### Band gap, electron affinity and ionisation energy of films with (010) faces

We calculated the band gap, electron affinity and ionisation energy of 9 films with (010) faces with r2SCAN+D3(BJ). The calculations were run in VASP 6.6.1. The results are in the table. Before these calculations, the structures had been relaxed with a different method, PBEsol.

```
crystal          crystal structure    film  band gap (eV)  electron affinity (eV)  ionisation energy (eV)
CaH2(010)                     Pnma   7.1 Å           3.61                   0.971                    4.58
SrCl2(010)                    Pnnm  10.0 Å           5.81                   2.049                    7.86
Ga3AsPN(010)                    Cm   7.3 Å           1.89                   3.700                    5.59
In3SbP2(010)                  Imm2  12.9 Å           0.81                   3.966                    4.78
GaInAs2(010)                    Cm  10.4 Å           1.07                   4.051                    5.12
Al2InSbAs2(010)               Imm2   8.5 Å           0.79                   4.103                    4.89
ZnBi(010)                     Pbca   7.9 Å           0.28                   4.135                    4.41
Al6As5P(010)                    Cm  18.0 Å           1.28                   4.413                    5.69
Ag3SnP7(010)                P2_1/m  16.5 Å           0.34                   4.924                    5.27
```

In most cases, a larger electron affinity goes with a smaller band gap. There may be exceptions. Al6As5P(010) and In3SbP2(010) go against this trend. The electron affinity of Al6As5P(010) is larger (4.413 eV against 3.966 eV). But its band gap is larger (1.28 eV against 0.81 eV). We split the table into two groups. The 4 crystals that contain phosphorus have a mean electron affinity of 4.251 eV. The others average 3.062 eV.